Here we have 8 crystals that contain aluminium, and for each one the table lists the minimum optical phonon frequency, mean nearest-neighbour distance and maximum zone-centre phonon frequency without LO shift, which we calculated with PET-OMat-S+D3(BJ) in UPET 0.3.1.

```
crystal,structure,min. optical phonon at Γ (cm⁻¹),mean nearest-neighbour distance (Å),"max. phonon at Γ, no LO shift (cm⁻¹)"
Sc2Al3B3N8,Pm,-307,1.717,1054
YScAl2N4,P4mm,-220,1.991,806
AlGa5N6,P-6m2,-36,1.840,782
AlGa2InTe4,P3m1,11,2.640,376
Al12BiSb2As3P6,P1,37,2.413,427
AlB5SbN5,Cm,53,1.555,1397
Al2AsP,Cm,70,2.384,435
Sc2AlN3,R3,131,2.007,710
```

For mean nearest-neighbour distance, the two ends are AlGa2InTe4 at 2.640 Å and AlB5SbN5 at 1.555 Å. If you sort by maximum zone-centre phonon frequency without LO shift, the mean nearest-neighbour distance mostly goes down, so a higher maximum zone-centre phonon frequency without LO shift tends to come with a smaller mean nearest-neighbour distance. If you compare YScAl2N4 with AlGa5N6, it goes against the trend. YScAl2N4 has the higher maximum zone-centre phonon frequency without LO shift (806 cm⁻¹ against 782 cm⁻¹), and still its mean nearest-neighbour distance (1.991 Å) is larger than that of AlGa5N6 (1.840 Å). The table lists imaginary phonon frequencies as negative numbers. So wherever a negative value shows up, the structure is not stable in this form.